**Table of density, minimum optical phonon frequency and maximum zone-centre phonon frequency without LO shift for elemental crystals**

This table gives density, minimum optical phonon frequency and maximum zone-centre phonon frequency without LO shift for 14 elemental crystals. Calculations done in LAMMPS at the EAM level.

```
crystal	density (g/cm³)	min. optical phonon at Γ (cm⁻¹)	max. phonon at Γ, no LO shift (cm⁻¹)
Pb (hcp)	11.3	28	71.36
Au (R-3m)	19.2	41	110.97
Au (hcp)	19.2	47	117.09
Au (P6_3/mmc)	19.2	34	119.01
Ag (P6/mmm)	10.1	-38	166.03
Zr (P6/mmm)	6.5	-64	196.49
Pd (hcp)	11.9	80	204.68
Pd (P6_3/mmc)	12.0	59	209.69
Re (P6_3/mmc)	21.0	88	246.98
Re (hcp)	21.0	127	249.21
Cu (P6_3/mmc)	8.9	67	268.72
Ni (P6_3/mmc)	9.0	96	315.73
Ru (hcp)	12.4	159	317.85
Co (hcp)	8.8	132	320.70
```

Most crystals here follow one pattern. The higher the minimum optical phonon frequency, the higher the maximum zone-centre phonon frequency without LO shift. A few break it. One case that does not fit: Au (R-3m) against Zr. The minimum optical phonon frequency of Au (R-3m) is higher (41 cm⁻¹ against −64 cm⁻¹). Its maximum zone-centre phonon frequency without LO shift is lower (110.97 cm⁻¹ against 196.49 cm⁻¹). Minimum optical phonon frequency runs from −64 cm⁻¹ for Zr up to 159 cm⁻¹ for Ru. In the phonon table, a negative frequency stands for an imaginary one. Such a mode means the structure is unstable as given.